For 8 carbon vacancies in crystals that contain carbon, the maximum shift of a host atom, density of states near the Fermi level and outward shift of the neighbours were calculated with r2SCAN using the unnamed code, and the results are collected in the following table.

```
crystal    crystal structure                                     defect  max. shift of a host atom (Å)  DOS within 0.4 eV of the Fermi level (states/eV per atom)  mean outward shift of neighbours (Å)
NbC                rock salt                C vacancy, cell of 53 atoms                           0.09                                                        0.4                                  0.09
TiNb3C2N2              P-6m2                C vacancy, cell of 31 atoms                           0.08                                                        0.4                                  0.03
Hf4CN2                I4/mmm                C vacancy, cell of 34 atoms                           0.06                                                        0.4                                  0.02
Hf3W3C5                   Cm  C vacancy (site 2 of 3), cell of 32 atoms                           0.07                                                        0.3                                  0.03
Zr2SnC              P6_3/mmc                C vacancy, cell of 31 atoms                           0.08                                                        0.4                                  0.07
Si4Ge3C                P-43m                C vacancy, cell of 63 atoms                           0.03                                                        0.1                                  0.01
Hf5NbC6                P-3m1  C vacancy (site 1 of 3), cell of 47 atoms                           0.08                                                        0.2                                  0.07
Nb4C3                   R-3m  C vacancy (site 2 of 2), cell of 27 atoms                           0.05                                                        0.4                                  0.04
```

The outward shift of the neighbours ranges from 0.01 Å for the C vacancy in Si4Ge3C to 0.09 Å for the C vacancy in NbC. A larger maximum shift of a host atom usually goes together with a larger outward shift of the neighbours in this table. A case that does not fit is that of the C vacancy in TiNb3C2N2 and the C vacancy in Nb4C3. The maximum shift of a host atom is 0.08 Å for the C vacancy in TiNb3C2N2 and 0.05 Å for the C vacancy in Nb4C3, and the outward shift of the neighbours is 0.03 Å and 0.04 Å, so the crystal with the larger maximum shift of a host atom here has the smaller outward shift of the neighbours. Of the crystals listed, 4 contain niobium. Their mean outward shift of the neighbours is 0.06 Å, while the mean for all others is 0.03 Å.